For 9 crystals of space group P4/mmm, the mean nearest-neighbour distance and density were calculated with PET-MAD-S 1.6 using UPET 0.3.1, and the results are given below. The column for mean atomic mass follows from the formula of each crystal and does not depend on the calculations.

```json
[
  {"crystal": "NaAgF2", "mean atomic mass (u)": 42, "mean nearest-neighbour distance (Å)": 2.3958, "density (g/cm³)": 5.0},
  {"crystal": "Ba2InSbO6", "mean atomic mass (u)": 61, "mean nearest-neighbour distance (Å)": 2.1846, "density (g/cm³)": 7.0},
  {"crystal": "RbNaMg2F6", "mean atomic mass (u)": 27, "mean nearest-neighbour distance (Å)": 2.1320, "density (g/cm³)": 3.6},
  {"crystal": "Na2CaIN", "mean atomic mass (u)": 45, "mean nearest-neighbour distance (Å)": 2.5993, "density (g/cm³)": 3.3},
  {"crystal": "ZrSnPb2O6", "mean atomic mass (u)": 72, "mean nearest-neighbour distance (Å)": 2.2138, "density (g/cm³)": 8.6},
  {"crystal": "VZn2Al", "mean atomic mass (u)": 52, "mean nearest-neighbour distance (Å)": 2.6520, "density (g/cm³)": 6.3},
  {"crystal": "LiCuH2", "mean atomic mass (u)": 18, "mean nearest-neighbour distance (Å)": 1.9200, "density (g/cm³)": 4.2},
  {"crystal": "Ti3Cu2W", "mean atomic mass (u)": 76, "mean nearest-neighbour distance (Å)": 2.6700, "density (g/cm³)": 8.5},
  {"crystal": "ZnSn3Te4", "mean atomic mass (u)": 116, "mean nearest-neighbour distance (Å)": 3.0106, "density (g/cm³)": 6.4}
]
```

- ZnSn3Te4 has the largest mean nearest-neighbour distance in the table, 3.0106 Å, and LiCuH2 has the smallest, 1.9200 Å.
- The mean nearest-neighbour distance and the mean atomic mass tend to rise together: a larger mean nearest-neighbour distance usually goes with a higher mean atomic mass.
- NaAgF2 goes against this tendency: its mean nearest-neighbour distance is larger than that of Ba2InSbO6 (2.3958 Å against 2.1846 Å), yet its mean atomic mass is lower (42 u against 61 u).

The results say nothing about whether each crystal can be made. Some of them have been described only on paper.